# Computed minimum direct gap, density and mean nearest-neighbour distance for crystals that contain oxygen

We consider 8 crystals that contain oxygen. Their minimum direct gap, density and mean nearest-neighbour distance were calculated at the MS2 level with VASP and are listed in the table. The column for the mean atomic mass is derived from the formula rather than from the calculations.

| crystal | structure | minimum direct gap (eV) | density (g/cm³) | mean atomic mass (u) | mean nearest-neighbour distance (Å) |
|---|---|---|---|---|---|
| LaYO3 | P3m1 | 4.7 | 6.17 | 55 | 2.32 |
| Ba2ZrPbO6 | I4/m | 2.4 | 7.30 | 67 | 2.24 |
| SrHf2SnO6 | P4/mmm | 3.1 | 7.95 | 66 | 2.22 |
| CaSnO3 | cubic perovskite | 3.2 | 5.27 | 41 | 2.18 |
| KNbO3 | R3m | 3.1 | 4.51 | 36 | 2.10 |
| HfTiO4 | P-42_1m | 2.8 | 7.05 | 48 | 1.98 |
| TiSnO3 | Amm2 | 1.8 | 5.77 | 43 | 1.94 |
| TiGe3O8 | Immm | 2.1 | 5.55 | 33 | 1.90 |

The largest minimum direct gap in the table belongs to LaYO3 (4.7 eV), and the smallest to TiSnO3 (1.8 eV). As a rule, though not without exceptions, the crystals with the larger mean nearest-neighbour distances also show the larger minimum direct gaps. An example that departs from the trend is Ba2ZrPbO6. Its mean nearest-neighbour distance of 2.24 Å lies above the 2.10 Å of KNbO3, yet its minimum direct gap is smaller: 2.4 eV against 3.1 eV. Taking only the 3 crystals that contain titanium, the mean minimum direct gap comes to 2.2 eV. Over all other entries it is 3.3 eV.